The table below lists the surface energy, density of states near the Fermi level and work function of 14 films with (111) faces, which I calculated with PBEsol in VASP 6.6.1.

| crystal | crystal structure | film | surface energy (J/m²) | DOS within 0.2 eV of the Fermi level (states/eV per atom) | work function (eV) |
|---|---|---|---|---|---|
| LaIn3(111) | Cu3Au type | 8.1 Å | 0.88 | 0.9 | 3.6 |
| Ni3Si(111) | Cu3Au type | 4.0 Å | 2.17 | 1.1 | 5.0 |
| Rh2P(111) | antifluorite | 19.0 Å | 1.82 | 0.3 | 4.7 |
| Cu3Au(111) | Cu3Au type | 12.9 Å | 1.39 | 0.3 | 5.0 |
| NiW3(111) | Cu3Au type | 11.2 Å | 3.09 | 1.0 | 5.1 |
| Mn3Ge(111) | Cu3Au type | 6.2 Å | 2.11 | 1.4 | 4.7 |
| Mg2Pb(111) | antifluorite | 15.9 Å | 0.45 | 0.1 | 3.3 |
| Rb2SbCl6(111) | Fm-3m | 17.5 Å | 0.06 | 0.4 | 5.2 |
| ScIr3(111) | Cu3Au type | 6.7 Å | 2.34 | 1.0 | 4.7 |
| GaNi3(111) | Cu3Au type | 4.1 Å | 1.96 | 1.3 | 5.0 |
| Mg3Cd(111) | Cu3Au type | 5.1 Å | 0.63 | 0.4 | 3.9 |
| PtSn2(111) | fluorite | 7.4 Å | 0.65 | 0.5 | 4.3 |
| LaB6(111) | Pm-3m | 9.5 Å | 1.78 | 0.1 | 4.2 |
| Ni(111) | fcc | 12.0 Å | 2.31 | 1.8 | 5.2 |

Sorting the table by density of states near the Fermi level puts most crystals in a similar order by surface energy, so a higher density of states near the Fermi level usually means a higher surface energy. One exception is Rb2SbCl6(111): its density of states near the Fermi level is higher than that of LaB6(111) (0.4 states/eV per atom against 0.1 states/eV per atom), yet its surface energy is lower (0.06 J/m² against 1.78 J/m²).